The table collects SevenNet-0 results from SevenNet 0.13.0 for the distance to the site's neighbours, substitution energy and change in volume per atom of 15 point defects in crystals that contain tungsten.

```
crystal     crystal structure                                                               defect  mean distance to neighbours (Å)  substitution energy (eV)  change in volume (%)
NbWCN                    Pmm2  Zr-doped, −4.5% biaxial strain in the (010) plane, cell of 32 atoms                           2.2256                     -1.75                 0.977
WN                    WC type                                           Zn-doped, cell of 36 atoms                           2.2518                      0.78                -0.172
WMoC                    I-4m2                                            P-doped, cell of 30 atoms                           2.3300                      1.36                 1.575
TaNbWP3                  P3m1                                            V-doped, cell of 24 atoms                           2.4441                      0.30                -1.268
ZrWMo2Si4                Pmm2                                           Ag-doped, cell of 32 atoms                           2.5276                      1.40                 0.877
W3MoSi8                  Cmmm                                           Fe-doped, cell of 36 atoms                           2.5403                      0.72                -0.891
W2MoSi6                  C222                                           Nb-doped, cell of 36 atoms                           2.6740                     -0.21                 0.832
WSiGe                    I4mm                                           Zn-doped, cell of 27 atoms                           2.6913                      0.43                 0.034
VW2Si3Ge3                  Cm                                           As-doped, cell of 27 atoms                           2.7227                      0.69                 1.027
WSi2                   I4/mmm                                           Er-doped, cell of 27 atoms                           2.7800                      0.14                 3.632
W2B                    I4/mcm                                           Mo-doped, cell of 24 atoms                           2.7832                     -0.15                -0.127
GaW3                    Pm-3n                                           Al-doped, cell of 32 atoms                           2.7894                     -0.50                -0.011
Al10WMo                  P312                                           Ga-doped, cell of 36 atoms                           2.7991                      0.22                 0.005
W                         bcc                                           Sn-doped, cell of 54 atoms                           2.7999                      1.02                 0.408
Ta2NbAl12W               Pmmm                                           Ge-doped, cell of 32 atoms                           2.8043                      0.37                 0.252
```

Knowing the distance to the site's neighbours of a crystal here says little about its substitution energy. Ag-doped ZrWMo2Si4 has the highest substitution energy in the table (1.40 eV), and Zr-doped NbWCN has the lowest substitution energy (-1.75 eV). Although the distance to the site's neighbours of Al-doped GaW3 (2.7894 Å) is close to that of Sn-doped W (2.7999 Å), the two differ clearly in substitution energy, with -0.50 eV and 1.02 eV. We consider neutral defects only, and the energies assume atoms exchanged with the pure elements.